For 11 crystals of four elements, the transverse speed of sound, Young's modulus and longitudinal speed of sound were calculated with PBEsol+D3, using SIESTA. The table collects the results. Unlike the other columns, the mean atomic mass comes from the chemical formula, not from the calculations.

| crystal | transverse speed of sound (km/s) | Young's modulus (GPa) | mean atomic mass (u) | longitudinal speed of sound (km/s) |
|---|---|---|---|---|
| SiBPN4 (R3) | 5.627 | 210.94 | 17.99 | 11.1 |
| AlGaIn2O6 (P-6m2) | 3.581 | 208.67 | 42.23 | 6.9 |
| Ca6Si2SO (C2/m) | 3.130 | 62.85 | 34.47 | 5.9 |
| MgCdGe2P4 (I-4) | 2.924 | 85.92 | 50.73 | 5.6 |
| Li2CdSnS4 (I-42m) | 2.110 | 42.71 | 46.66 | 4.3 |
| CsNaGeF6 (F-43m) | 2.058 | 41.72 | 38.06 | 3.9 |
| Sr2Au2AsP (P-6m2) | 2.197 | 98.28 | 112.51 | 3.8 |
| CdHgSeS (P3m1) | 1.423 | 39.26 | 106.01 | 3.6 |
| MgHgTeSe (Pmm2) | 1.376 | 31.11 | 107.87 | 3.2 |
| Cd2HgTe2Se (I-4m2) | 1.387 | 35.13 | 126.60 | 3.2 |
| AlGaTl2Se4 (I-42m) | 1.709 | 50.59 | 102.67 | 3.1 |

SiBPN4 has the highest Young's modulus in the table, 210.94 GPa, and MgHgTeSe has the lowest, at 31.11 GPa. As a rule, though not without exceptions, a higher transverse speed of sound goes with a higher Young's modulus in this table. Ca6Si2SO and Sr2Au2AsP go against the tendency. With 3.130 km/s against 2.197 km/s, the transverse speed of sound of Ca6Si2SO is higher, while its Young's modulus, 62.85 GPa, is lower than that of Sr2Au2AsP, 98.28 GPa. Averaged over the 4 crystals that contain selenium, the Young's modulus is 39.02 GPa. For the remaining crystals it is 107.30 GPa.